The following table holds calculated values of the Fermi velocity, mean nearest-neighbour distance and density for 17 crystals of space group P4/mmm. The calculations were done with PBEsol in VASP.

\begin{tabular}{lrrr}
\hline
crystal & mean Fermi velocity (×10⁵ m/s) & mean nearest-neighbour distance (Å) & density (g/cm³) \\
\hline
NaCaO2 & 1.02 & 2.358 & 3.0 \\
YAlAs2 & 5.91 & 2.772 & 5.1 \\
CaTe3 & 15.38 & 3.137 & 5.5 \\
V2ZnAl & 2.81 & 2.585 & 6.0 \\
ZnCdTe2 & 5.37 & 2.927 & 7.2 \\
HfTiAsC & 5.44 & 2.386 & 8.7 \\
CrCo & 4.01 & 2.443 & 8.8 \\
Nb2CoCu & 3.42 & 2.653 & 8.9 \\
TiCo2Ag & 2.24 & 2.575 & 9.0 \\
LuGaIn2 & 7.44 & 3.090 & 9.2 \\
HfTiCO & 6.30 & 2.186 & 9.9 \\
TiNi2W & 2.94 & 2.627 & 11.3 \\
AlCuIr2 & 3.06 & 2.568 & 15.1 \\
ZnNiPt2 & 3.37 & 2.629 & 16.0 \\
Ta3W & 5.73 & 2.795 & 17.7 \\
PtRhIr2 & 4.21 & 2.637 & 19.6 \\
TaIr2W & 6.21 & 2.751 & 20.5 \\
\hline
\end{tabular}

The density is highest for TaIr2W (20.5 g/cm³) and lowest for NaCaO2 (3.0 g/cm³). When the crystals are compared by density and by Fermi velocity, no clear connection between the two is found.